### Calculated values of formation energy, maximum atomic spin moment and volume per atom across crystals that contain aluminium

The data set covers 17 crystals that contain aluminium. For each of them the formation energy, maximum atomic spin moment and volume per atom were calculated in VASP 6.6.1 with PBE, and the results are listed in the table.

| crystal | structure | formation energy (eV/atom) | max. spin moment of an atom (μB) | volume per atom (Å³) |
|---|---|---|---|---|
| Mn24AlCo4 | I-43m | -0.01 | 1.0 | 11.0 |
| La2VAlO6 | P4/mmm | -3.10 | 1.6 | 11.6 |
| Al4Ni15Sb | P4/mmm | -0.37 | 0.0 | 11.6 |
| Cr3Al2CuC | Fd-3m | -0.10 | 1.2 | 11.7 |
| Al2FeCo | Pmc2_1 | -0.30 | 2.0 | 12.4 |
| HfCrAlC | P6_3mc | -0.38 | 1.0 | 13.8 |
| Zn6Al4Co3 | P6_3/mmc | -0.20 | 0.0 | 13.9 |
| Mn2Al8Mo | C2/m | -0.24 | 1.5 | 14.3 |
| Mn6Al13Pd7 | R-3 | -0.49 | 2.8 | 14.4 |
| TiAl2Rh | I4/mmm | -0.58 | 0.9 | 14.8 |
| LuMn4Al8 | I4/mmm | -0.34 | 1.7 | 14.9 |
| Hf6Al8Ga8Co7 | Fm-3m | -0.44 | 0.0 | 14.9 |
| Mn2Al10Ga2Tc | Cm | -0.22 | 0.8 | 15.0 |
| Ti2V2Al7Pt4 | I4/mmm | -0.56 | 1.6 | 16.0 |
| Cr4Al13As4 | F-43m | -0.10 | 0.0 | 16.1 |
| V6Al16Pb7 | Fm-3m | 0.39 | 2.4 | 22.1 |
| La7Mn2Al | P4/mbm | 0.08 | 3.0 | 30.6 |

The volume per atom is largest for La7Mn2Al, with 30.6 Å³, and smallest for Mn24AlCo4, with 11.0 Å³. In this table, the formation energy and the volume per atom show no clear relation to each other.